**Net spin moment per atom, volume per atom and density for crystals of two elements**

We calculated the net spin moment per atom, volume per atom and density of 7 crystals of two elements with PBEsol, using GPAW 26.7.0, and the results are listed below.

```
crystal            net moment per atom (μB)  volume per atom (Å³)  density (g/cm³)
Fe7W (Im-3m)                           1.73                  11.6            10.30
Co2Rh (CdI2 type)                      1.30                  11.8            10.34
MoTe2 (Pa-3)                           0.67                  24.5             7.94
CoCu2 (fluorite)                       0.54                  13.4             7.70
V3Al (Pm-3n)                           0.15                  13.5             5.52
Co4B3 (C2/c)                           0.15                   8.1             7.87
FeCl3 (ReO3 type)                      0.00                  25.7             2.62
```

If you compare pairs of crystals, the one with the higher density mostly also has the larger net spin moment per atom. The tendency does not hold for Co2Rh and Fe7W. The density of Co2Rh is 10.34 g/cm³ and that of Fe7W is 10.30 g/cm³, but the net spin moment per atom of Co2Rh (1.30 μB) is smaller than that of Fe7W (1.73 μB). Co2Rh comes out on top in density, at 10.34 g/cm³, while FeCl3 sits at the bottom with 2.62 g/cm³.